**Lead-doped crystals compared by distance to the site's neighbours and substitution energy**

Take 7 lead-doped crystals. Their distance to the site's neighbours and substitution energy, as listed below, were obtained from r2SCAN calculations in the unnamed plane-wave code.

```
crystal,crystal structure,defect,mean distance to neighbours (Å),substitution energy (eV)
Ta3NbC4,Cmmm,"Pb-doped, cell of 32 atoms",2.337,8.0
AlAgO2,Pna2_1,"Pb-doped, cell of 32 atoms",2.149,7.0
Sc3In2N5,C2/m,"Pb-doped, cell of 30 atoms",2.408,2.8
Al5Mo,R-3c,"Pb-doped, cell of 36 atoms",2.882,2.6
TiTaAl2,C2/m,"Pb-doped, cell of 36 atoms",2.924,1.8
Y3InN4,I4/mmm,"Pb-doped, cell of 32 atoms",2.526,1.6
InBi2SbTe4S2,–,"Pb-doped, sheet, cell of 20 atoms",3.113,0.4
```

Pb-doped Ta3NbC4 has the highest substitution energy here, 8.0 eV. Pb-doped InBi2SbTe4S2 has the lowest, 0.4 eV. Now compare the distance to the site's neighbours with the substitution energy. Crystals whose distance to the site's neighbours is larger mostly have a lower substitution energy. This is a tendency, not a strict rule. Compare Pb-doped Ta3NbC4 with Pb-doped AlAgO2. The distance to the site's neighbours is 2.337 Å for Pb-doped Ta3NbC4 and 2.149 Å for Pb-doped AlAgO2. The substitution energy is 8.0 eV for Pb-doped Ta3NbC4 and 7.0 eV for Pb-doped AlAgO2. So here the trend breaks, since the substitution energy of Pb-doped Ta3NbC4 is higher. Now split the table. 3 crystals contain indium. Their mean substitution energy is 1.6 eV. The others average 4.8 eV.

These are neutral defects. Their energies count atoms as exchanged with the pure elements.